## Results for crystals that contain nitrogen: formation energy and volume per atom

This table collects calculated formation energy and volume per atom for 8 crystals that contain nitrogen, obtained with PET-OMAD-S in UPET. Values of mean atomic mass follow from each formula and are not outputs of the calculations.

```
crystal            formation energy (eV/atom)  mean atomic mass (u)  volume per atom (Å³)
ZrNb5N6 (Cmmm)                         −1.314                  53.3                 10.73
Ti2CdN2 (P4mm)                         −0.939                  47.2                 15.77
In3AsN2 (Imm2)                          0.038                  74.6                 18.92
InB2SbN2 (Cm)                           0.117                  47.7                 20.76
WMoN2 (P6_3/mmc)                       −0.459                  77.0                  9.92
ZrHf3CN3 (Amm2)                        −1.766                  85.1                 11.69
Ca3VN3 (Cmcm)                          −1.163                  30.5                 15.49
Ba6NaLiN2 (P-6m2)                      −0.307                  88.2                 39.75
```

Of all entries, InB2SbN2 has the highest formation energy, 0.117 eV/atom, and ZrHf3CN3 the lowest, −1.766 eV/atom. Most crystals with a higher formation energy also show a larger volume per atom, although the pattern is not strict. Compare WMoN2 and ZrHf3CN3: the formation energy is −0.459 eV/atom for WMoN2 and −1.766 eV/atom for ZrHf3CN3, yet the volume per atom of WMoN2, 9.92 Å³, is smaller than that of ZrHf3CN3, 11.69 Å³.